# Films with (100) faces: calculated band gap and electron affinity

Below are the calculated band gap and electron affinity of 11 films with (100) faces. All values come from PBE+D3(BJ) calculations in SIESTA 5.4.2. Before these calculations, all structures had been relaxed with PBEsol.

| crystal | crystal structure | film | band gap (eV) | electron affinity (eV) |
|---|---|---|---|---|
| Ba2CaB2O6(100) | C2/m | 4.2 Å | 2.5 | 0.67 |
| AlIn2Sb3(100) | I-4m2 | 9.1 Å | 0.8 | 3.70 |
| MgZn3S4(100) | Pmn2_1 | 9.6 Å | 3.1 | 2.87 |
| RbGeCl3(100) | P2_1/m | 21.9 Å | 3.7 | 1.91 |
| Cs3I2Br(100) | Cmmm | 9.4 Å | 3.6 | 0.93 |
| BaLa2Cl8(100) | C2/m | 12.6 Å | 3.9 | 3.34 |
| GeO2(100) | rutile | 6.6 Å | 2.3 | 6.03 |
| AlGa2As3(100) | Imm2 | 4.0 Å | 1.7 | 3.52 |
| SiGeN2O(100) | P2_1 | 4.8 Å | 2.7 | 4.11 |
| Al2GaAs3(100) | I-4m2 | 6.0 Å | 0.3 | 4.86 |
| GeSnO4(100) | Cmmm | 9.7 Å | 0.6 | 7.03 |

Of the crystals listed, BaLa2Cl8(100) has the largest band gap (3.9 eV) and Al2GaAs3(100) the smallest (0.3 eV). As a tendency, the electron affinity is smaller for the crystals with a larger band gap.

BaLa2Cl8(100) does not follow this tendency: its band gap is larger than that of Ba2CaB2O6(100) (3.9 eV compared with 2.5 eV), yet its electron affinity is larger (3.34 eV compared with 0.67 eV). Another case is GeO2(100), whose band gap (2.3 eV) is larger than that of AlIn2Sb3(100) (0.8 eV), while its electron affinity (6.03 eV) is larger than that of AlIn2Sb3(100) (3.70 eV). Averaged over the 3 crystals that contain aluminium, the band gap is 0.9 eV, compared with 2.8 eV for the rest.